The table collects calculated density, Fermi velocity and mean nearest-neighbour distance for 6 elemental crystals. The method was r2SCAN+D4, and the program VASP 6.6.1.

| crystal | structure | density (g/cm³) | mean Fermi velocity (×10⁵ m/s) | mean nearest-neighbour distance (Å) |
|---|---|---|---|---|
| Bi | Pm-3m | 10.193 | 17.921 | 3.241 |
| K | fcc | 0.857 | 8.654 | 4.749 |
| Rb | I4_1/amd | 1.476 | 6.526 | 4.721 |
| Sb | fcc | 7.585 | 14.433 | 3.353 |
| Li | bcc | 0.550 | 9.115 | 3.009 |
| Al | fcc | 2.858 | 15.413 | 2.809 |

No crystal in the table exceeds Bi in Fermi velocity, which reaches 17.921 ×10⁵ m/s there, and none falls below Rb, at 6.526 ×10⁵ m/s. There is a tendency for density and Fermi velocity to go together: a higher density generally comes with a higher Fermi velocity. The tendency has exceptions. One is Rb, which has a higher density than Li (1.476 g/cm³ against 0.550 g/cm³) but a Fermi velocity of 6.526 ×10⁵ m/s, lower than the 9.115 ×10⁵ m/s of Li.